**Calculated minimum direct gap, density and volume per atom of crystals of space group Amm2**

This table holds calculated minimum direct gap, density and volume per atom for 6 crystals of space group Amm2. The method was PW91, and the program was GPAW. The mean atomic mass was not computed in these runs. It is set by the composition.

| crystal | mean atomic mass (u) | minimum direct gap (eV) | density (g/cm³) | volume per atom (Å³) |
|---|---|---|---|---|
| Zn3CdSe4 | 78.05 | 0.95 | 4.9 | 26.21 |
| HfTiPb2O6 | 73.68 | 2.81 | 8.8 | 13.97 |
| HfTiSn2O6 | 55.98 | 2.10 | 6.7 | 13.92 |
| HfTiGe2O6 | 46.76 | 2.58 | 5.7 | 13.51 |
| Zn3CdO4 | 46.57 | 0.37 | 5.6 | 13.88 |
| AlGa3P4 | 45.01 | 1.60 | 3.5 | 21.14 |

A larger minimum direct gap usually goes with a higher density in this table. AlGa3P4 goes against this. Its minimum direct gap is larger than that of Zn3CdO4 (1.60 eV against 0.37 eV). Yet its density is lower (3.5 g/cm³ against 5.6 g/cm³).